How crystals that contain calcium compare in density and shear modulus

Here we compare 10 crystals that contain calcium by their density and shear modulus. Every value comes from a PBEsol calculation in the unnamed code.

| crystal | structure | density (g/cm³) | shear modulus (GPa) |
|---|---|---|---|
| SrCa7 | P-6m2 | 1.82 | 9.7 |
| CaB3C3 | R3m | 2.60 | 26.5 |
| CaMg5GeSnO2 | Amm2 | 3.85 | 47.9 |
| CaSn3S4 | Pm-3m | 4.65 | 32.1 |
| CaTi2SnO6 | P4/mmm | 5.02 | 101.1 |
| CaRu2O6 | P-31m | 5.04 | 43.2 |
| CaGaInTe4 | I-4 | 5.44 | 10.6 |
| CaSn3Se4 | Pm-3m | 5.65 | 29.6 |
| Ca2LaTaO6 | C2/m | 5.85 | 52.3 |
| CaCuAuSn2 | P2/m | 7.98 | 23.4 |

The density and the shear modulus show no clear relation in this table. CaCuAuSn2 has the highest density in the table, 7.98 g/cm³, while SrCa7 has the lowest, 1.82 g/cm³.